### Crystals of four elements with their calculated mean nearest-neighbour distance and density

Below are 15 crystals of four elements with their mean nearest-neighbour distance and density. The values come from rev-vdW-DF2 calculations run in VASP. The mean atomic mass comes from the formula alone, not from the calculations.

| crystal | mean nearest-neighbour distance (Å) | density (g/cm³) | mean atomic mass (u) |
|---|---|---|---|
| ZrPtSe2S2 (P-3m1) | 2.548 | 6.34 | 84.73 |
| Re4Te2Se3S3 (P3m1) | 2.509 | 9.06 | 111.09 |
| Al3B3PN5 (Amm2) | 1.609 | 2.60 | 17.87 |
| AlCoAs2O6 (Pmm2) | 1.865 | 4.77 | 33.18 |
| HfWTe2Se2 (P-6m2) | 2.713 | 8.58 | 129.25 |
| InGeSb3Te7 (P3m1) | 3.007 | 6.38 | 120.49 |
| Pd4SnTe5Se5 (P3m1) | 2.697 | 7.52 | 105.15 |
| GePbSeS (Pmn2_1) | 2.732 | 6.50 | 97.72 |
| ZrTi3Se4S4 (P3m1) | 2.514 | 4.40 | 56.58 |
| ReMo3Te4S4 (Pm) | 2.531 | 7.25 | 92.73 |
| TiW3Se3S5 (P3m1) | 2.461 | 7.19 | 83.05 |
| Ge4SnSeS4 (R3m) | 2.638 | 4.71 | 61.64 |
| InSnBiTe4 (R3m) | 3.067 | 6.92 | 136.13 |
| Hf2WSiO8 (P3m1) | 1.785 | 3.75 | 58.07 |
| TiPbSeO2 (Pmm2) | 2.162 | 6.75 | 73.21 |

The mean nearest-neighbour distance mostly follows the mean atomic mass. A higher mean atomic mass usually comes with a larger mean nearest-neighbour distance. Not every crystal fits. Re4Te2Se3S3 has the higher mean atomic mass (111.09 u, against 61.64 u for Ge4SnSeS4) but the smaller mean nearest-neighbour distance (2.509 Å, against 2.638 Å). At one end of the mean nearest-neighbour distance column stands InSnBiTe4 with 3.067 Å. At the other end stands Al3B3PN5 with 1.609 Å.